## Results for crystals of space group R3m: band gap and effective hole mass

I computed the band gap and effective hole mass for 6 crystals of space group R3m with r2SCAN+D4, using VASP, and collect the results in the following table. All structures were first relaxed with PBEsol, and I used them as they were. I obtained the mean atomic mass from the formula of each crystal, not from the calculations.

```
crystal  mean atomic mass (u)  band gap (eV)  hole mass (mₑ)
AlB4N5                   14.0            3.3            0.96
Al4AsP3                  34.5            1.6            0.42
CuSbSeO                  70.1            0.5            0.47
NaSbSeO                  59.9            1.6            1.11
GaAlN2                   31.2            3.2            0.53
InAlN2                   42.5            1.3            0.42
```

The mean atomic mass and the band gap tend to move in opposite directions: where the mean atomic mass is higher, the band gap is mostly smaller. The tendency does not hold for NaSbSeO and InAlN2: although the mean atomic mass of NaSbSeO (59.9 u) is higher than that of InAlN2 (42.5 u), the band gap of NaSbSeO (1.6 eV) is larger than that of InAlN2 (1.3 eV). I average the band gap separately: 2.6 eV for the 3 crystals that contain nitrogen, and 1.2 eV for the rest.